Here are 12 films with (111) faces, each with its work function and density of states near the Fermi level. The numbers come from calculations with PBEsol, run in Quantum ESPRESSO.

```json
[
  {"crystal": "Cu(111)", "crystal structure": "fcc", "film": "10.3 Å", "work function (eV)": 4.96, "DOS within 0.2 eV of the Fermi level (states/eV per atom)": 0.319},
  {"crystal": "ZnAg3(111)", "crystal structure": "Cu3Au type", "film": "6.9 Å", "work function (eV)": 4.61, "DOS within 0.2 eV of the Fermi level (states/eV per atom)": 0.325},
  {"crystal": "Ru2SiGe3(111)", "crystal structure": "–", "film": "14 Å, Si at the surface", "work function (eV)": 4.85, "DOS within 0.2 eV of the Fermi level (states/eV per atom)": 0.682},
  {"crystal": "Ti2Co3Si4(111)", "crystal structure": "–", "film": "9 Å, Ti at the surface", "work function (eV)": 2.90, "DOS within 0.2 eV of the Fermi level (states/eV per atom)": 0.854},
  {"crystal": "LaTl3(111)", "crystal structure": "Cu3Au type", "film": "8.3 Å", "work function (eV)": 3.56, "DOS within 0.2 eV of the Fermi level (states/eV per atom)": 1.009},
  {"crystal": "Fe3Ge(111)", "crystal structure": "Cu3Au type", "film": "4.1 Å", "work function (eV)": 4.83, "DOS within 0.2 eV of the Fermi level (states/eV per atom)": 1.131},
  {"crystal": "Ir3Ru2(111)", "crystal structure": "–", "film": "11 Å, Ru at the surface", "work function (eV)": 5.24, "DOS within 0.2 eV of the Fermi level (states/eV per atom)": 1.154},
  {"crystal": "VPt3(111)", "crystal structure": "Cu3Au type", "film": "6.7 Å", "work function (eV)": 5.35, "DOS within 0.2 eV of the Fermi level (states/eV per atom)": 1.230},
  {"crystal": "Mn4Ni4N(111)", "crystal structure": "–", "film": "8 Å, Ni at the surface", "work function (eV)": 5.19, "DOS within 0.2 eV of the Fermi level (states/eV per atom)": 1.365},
  {"crystal": "Ni(111)", "crystal structure": "fcc", "film": "16.0 Å", "work function (eV)": 5.22, "DOS within 0.2 eV of the Fermi level (states/eV per atom)": 1.694},
  {"crystal": "Pt(111)", "crystal structure": "fcc", "film": "11.4 Å", "work function (eV)": 5.82, "DOS within 0.2 eV of the Fermi level (states/eV per atom)": 1.987},
  {"crystal": "Pd(111)", "crystal structure": "fcc", "film": "20.1 Å", "work function (eV)": 5.41, "DOS within 0.2 eV of the Fermi level (states/eV per atom)": 2.175}
]
```

In most cases, the crystals with the higher density of states near the Fermi level also show the larger work function. Compare LaTl3(111) with Cu(111). The density of states near the Fermi level is 1.009 states/eV per atom for LaTl3(111) and 0.319 states/eV per atom for Cu(111). The work function is 3.56 eV for LaTl3(111) and 4.96 eV for Cu(111). So LaTl3(111) has the higher density of states near the Fermi level but the smaller work function. The density of states near the Fermi level spans a range from 0.319 states/eV per atom for Cu(111) to 2.175 states/eV per atom for Pd(111).